### Values of work function, maximum atomic spin moment and density of states near the Fermi level calculated for films with (001) faces

Calculations with PBE, carried out in VASP 6.6.1, provided the work function, maximum atomic spin moment and density of states near the Fermi level of the 13 films with (001) faces given in the table.

\begin{tabular}{lrrrrr}
\hline
crystal & crystal structure & film & work function (eV) & max. spin moment of an atom (μB) & DOS within 0.2 eV of the Fermi level (states/eV per atom) \\
\hline
TiAl5Co(001) & – & 13 Å, Ti at the surface & 3.298 & 0.2 & 0.611 \\
Ni(001) & fcc & 19.3 Å & 4.909 & 0.7 & 1.728 \\
VO2(001) & C2/m & 12.3 Å & 4.761 & 1.3 & 0.450 \\
Co2Ir(001) & C2/c & 6.3 Å & 5.127 & 1.7 & 1.403 \\
FeSb2(001) & Pnnm & 8.3 Å & 4.285 & 2.3 & 0.934 \\
Mg2MnB6(001) & C2/m & 12.4 Å & 3.647 & 2.6 & 0.292 \\
Fe3Ni4(001) & C2/m & 17.4 Å & 4.557 & 2.7 & 0.998 \\
Fe2Co(001) & – & 12 Å, Fe at the surface & 4.757 & 2.7 & 0.793 \\
Fe2Co5(001) & – & 12 Å, Fe at the surface & 4.675 & 2.8 & 1.233 \\
MnFe6(001) & C2/m & 5.6 Å & 4.253 & 2.8 & 1.720 \\
FeCo(001) & Imma & 8.1 Å & 4.822 & 2.9 & 0.831 \\
FeRh2(001) & – & 12 Å, Fe at the surface & 4.242 & 3.0 & 1.553 \\
MnS(001) & rock salt & 10.2 Å & 4.203 & 4.2 & 0.406 \\
\hline
\end{tabular}

The maximum atomic spin moment ranges from 0.2 μB for TiAl5Co(001) to 4.2 μB for MnS(001). For the crystals in the table, the maximum atomic spin moment gives no clear indication of the work function. Averaged over the 3 crystals that contain manganese, the maximum atomic spin moment is 3.2 μB. For the other crystals, the average is 2.0 μB.